Scope: 8 crystals of three elements. Quantities: elastic constant C12, Poisson's ratio and longitudinal speed of sound. All were calculated with SevenNet-0+D3(BJ) in SevenNet.

| crystal | structure | C12 (GPa) | Poisson's ratio | longitudinal speed of sound (km/s) |
|---|---|---|---|---|
| TiSiO4 | R-3m | 84.34 | 0.39 | 8.96 |
| In4BiSb3 | P-4m2 | 29.91 | 0.38 | 3.04 |
| TaCuO3 | R-3c | 205.97 | 0.37 | 5.85 |
| SiGe5N8 | F-43m | 200.70 | 0.27 | 8.54 |
| NaTaO2 | P6_3/mmc | 177.08 | 0.30 | 5.56 |
| Rb2NiO2 | I4/mmm | 14.23 | 0.31 | 3.24 |
| CdSe3C | R-3c | 46.87 | 0.41 | 3.35 |
| ZrSi5N8 | F-43m | 268.81 | 0.37 | 9.82 |

Crystals with a higher elastic constant C12 mostly have a higher longitudinal speed of sound as well. TaCuO3 and TiSiO4 do not fit. With 205.97 GPa against 84.34 GPa, TaCuO3 has the higher elastic constant C12. Its longitudinal speed of sound, 5.85 km/s, is nonetheless lower than that of TiSiO4, 8.96 km/s.